Each row holds one of 12 crystals that contain zirconium, together with its formation energy and mean nearest-neighbour distance. The values come from PBEsol calculations run in GPAW 26.7.0.

```
crystal             formation energy (eV/atom)  mean nearest-neighbour distance (Å)
ZrCo2Sn (Heusler)                      -0.4434                                2.686
ZrHf3Si4Ge4 (C222)                     -0.5901                                2.668
ZrPdSiGe (Pm)                          -0.5458                                2.575
ZrVSi4 (F222)                          -0.5385                                2.553
Zr4As4C (I4/mmm)                       -0.3670                                2.501
ZrPt3Si3Ge (Pm)                        -0.5988                                2.486
ZrNb2CN2 (I4/mmm)                      -1.1618                                2.196
ZrTi2Nb3N6 (P3m1)                      -1.5593                                2.157
Zr2HfSnO8 (I-4)                        -3.0578                                2.032
ZrTiSn2O6 (P4mm)                       -2.4199                                1.995
ZrTiO4 (P2_1/m)                        -3.1951                                1.978
ZrHf4SnO12 (I222)                      -2.8436                                1.941
```

Sorting by mean nearest-neighbour distance brings out a trend: the formation energy is mostly higher where the mean nearest-neighbour distance is larger, even if not in every case. For ZrHf3Si4Ge4 and Zr4As4C the tendency is reversed: mean nearest-neighbour distance 2.668 Å against 2.501 Å, formation energy -0.5901 eV/atom against -0.3670 eV/atom, so ZrHf3Si4Ge4 has the larger mean nearest-neighbour distance but the lower formation energy. The largest mean nearest-neighbour distance in the table belongs to ZrCo2Sn, at 2.686 Å, and the smallest to ZrHf4SnO12, at 1.941 Å.